## Table of formation energy, Young's modulus and transverse speed of sound for crystals of space group Pm

The table below lists the formation energy, Young's modulus and transverse speed of sound of 13 crystals of space group Pm, calculated with SevenNet-0 in SevenNet 0.13.0.

| crystal | formation energy (eV/atom) | Young's modulus (GPa) | transverse speed of sound (km/s) |
|---|---|---|---|
| ZrTa2NiSi4 | −0.5630 | 125 | 2.37 |
| Mg2AlGaIn2O8 | −2.2399 | 147 | 3.30 |
| ZrHfTiNbSi4 | −0.8093 | 159 | 3.01 |
| Ag2PdSn | −0.2055 | 40 | 1.19 |
| Be7HgTe8 | −0.3454 | 44 | 1.70 |
| ZrHf2TiSi4 | −0.8476 | 162 | 2.87 |
| Ni8Si7Ge | −0.4850 | 103 | 2.44 |
| Co5Ni3Si3Ge5 | −0.3749 | 123 | 2.44 |
| CaZn2CdO4 | −1.6958 | 59 | 2.08 |
| Ga3In3SbAs5 | −0.2422 | 50 | 1.90 |
| SiGeSn2O8 | −1.8308 | 265 | 4.12 |
| Sc3InO6 | −2.9644 | 123 | 3.18 |
| BaTiSO2 | −2.5997 | 73 | 2.48 |

As a rule, the transverse speed of sound and the Young's modulus go up together here, though not in every case. BaTiSO2 and ZrTa2NiSi4 go against this: BaTiSO2 has a transverse speed of sound of 2.48 km/s and ZrTa2NiSi4 one of 2.37 km/s, but the Young's modulus is 73 GPa for BaTiSO2 and 125 GPa for ZrTa2NiSi4, so that of BaTiSO2 is lower. The highest transverse speed of sound belongs to SiGeSn2O8, and the lowest to Ag2PdSn. Calculations of this type leave open whether every one of these crystals can be made, and some have only ever existed on paper.